Calculations with GFN1-xTB in tblite gave the maximum zone-centre phonon frequency without LO shift, longitudinal speed of sound and elastic constant C13 of 12 crystals of space group R3m. These values are collected in the table.

```
crystal      max. phonon at Γ, no LO shift (cm⁻¹)  longitudinal speed of sound (km/s)  C13 (GPa)
Al4AsP3                                       423                                 6.6         37
Al4GaAs4P                                     419                                 5.3         38
Al4GaAs5                                      366                                 5.0         39
Al4As3P                                       415                                 5.6         40
GaInP2                                        343                                 5.2         43
AlIn6As2P5                                    365                                 4.4         43
Al2In3As3P2                                   394                                 4.3         44
Al3In2As3P2                                   424                                 4.4         44
In5P4N                                        417                                 4.5         44
GaIn6P7                                       362                                 4.8         46
Si8GeSn                                       466                                 6.5         46
B4SbAsP2                                      781                                 8.0         58
```

- B4SbAsP2 has the highest elastic constant C13 in the table, at 58 GPa. Al4AsP3 has the lowest, at 37 GPa.
- Here the maximum zone-centre phonon frequency without LO shift does not follow the elastic constant C13 in any clear pattern.
- Averaged over the 7 crystals that contain aluminium, the elastic constant C13 is 41 GPa. Averaged over the others, it is 47 GPa.